Listed below are 8 crystals that contain manganese with their net spin moments per atom, as obtained from LDA calculations in GPAW. The crystal structures used here had been relaxed beforehand with rVV10. The mean atomic mass is not a calculated result but follows directly from the chemical formula.

```
crystal     structure  net moment per atom (μB)  mean atomic mass (u)
TaMnTe2Se2      P-6m2                     0.430                   108
Mn2SbPSe6          R3                     0.799                    74
Mn2PI            P3m1                     0.014                    67
Mn2PBr           P3m1                     0.051                    55
MnGa2S4         P-3m1                     0.685                    46
Mn2PCl           P3m1                     0.071                    44
MnCl2          P4/mmm                     1.570                    42
MnCl3              R3                     0.250                    40
```

At the upper end of the range of net spin moment per atom lies MnCl2 with 1.570 μB. At the lower end lies Mn2PI with 0.014 μB. Within this set of crystals, the net spin moment per atom cannot be inferred from the mean atomic mass, since no clear connection between the two is present. A mean net spin moment per atom of 0.234 μB is obtained for the 4 crystals that contain phosphorus, compared with 0.734 μB for the others. When one element is exchanged for the next heavier member of its group, as in Mn2PCl 0.071 μB, Mn2PBr 0.051 μB, Mn2PI 0.014 μB, the net spin moment per atom drops each time.